### Calculated elastic constant C44 and mean nearest-neighbour distance of crystals of three elements

The elastic constant C44 and mean nearest-neighbour distance of 9 crystals of three elements are shown below. They were computed with SIESTA 5.4.2 at the PBE level.

| crystal | C44 (GPa) | mean nearest-neighbour distance (Å) |
|---|---|---|
| Li2PtH4 (I4/mmm) | 8.6 | 1.82 |
| ZnHgSe2 (P3m1) | 15.1 | 2.58 |
| CaAuAs (P6_3/mmc) | 23.2 | 2.82 |
| CdHgS2 (P-4m2) | 23.4 | 2.56 |
| AlGa2Sb3 (I-4m2) | 36.2 | 2.70 |
| HgAl2Se4 (spinel) | 41.4 | 2.61 |
| NiMoSi (half-Heusler) | 44.0 | 2.42 |
| HfNiSi (half-Heusler) | 92.8 | 2.50 |
| Lu2InN3 (I4/mmm) | 120.8 | 2.37 |

These crystals show no clear trend in the elastic constant C44 with the mean nearest-neighbour distance.